## Crystals of space group R-3m: calculated mean nearest-neighbour distances

We computed the mean nearest-neighbour distances of 15 crystals of space group R-3m with r2SCAN+rVV10 in VASP 6.6.1. The values are listed below. The mean atomic mass is given for reference. It depends only on the formula and was not computed.

```
crystal	mean atomic mass (u)	mean nearest-neighbour distance (Å)
LiHF2	11.49	1.3492
BS	21.44	1.8229
AlSiS	29.04	2.3255
AlCuO2	30.63	1.8715
ZrS2	51.78	2.5652
SnS2	60.94	2.5695
ZrHfS4	66.33	2.5382
Sb2Se3	96.09	2.8332
La2GeBr2	102.05	3.0779
In4Te3	120.30	3.0670
Sn3Te4	123.79	2.9425
Bi2Se3	130.97	2.9002
AgBiTe2	143.01	3.0438
MgHfBi2	155.19	2.9974
Bi2Te3	160.15	3.1045
```

Looking down the table, one sees that the mean atomic mass mostly follows the mean nearest-neighbour distance: crystals with a larger mean nearest-neighbour distance usually have a higher mean atomic mass. The trend does not hold for La2GeBr2 and Bi2Se3. Although La2GeBr2 has the larger mean nearest-neighbour distance of the two (3.0779 Å against 2.9002 Å), its mean atomic mass is lower than that of Bi2Se3 (102.05 u against 130.97 u). The tendency is broken again by In4Te3 and MgHfBi2. For In4Te3 we find a larger mean nearest-neighbour distance than for MgHfBi2, namely 3.0670 Å against 2.9974 Å, and yet a mean atomic mass of 120.30 u, which is lower than the 155.19 u found for MgHfBi2. Of all entries, Bi2Te3 shows the largest mean nearest-neighbour distance, at 3.1045 Å, while LiHF2 shows the smallest mean nearest-neighbour distance, at 1.3492 Å.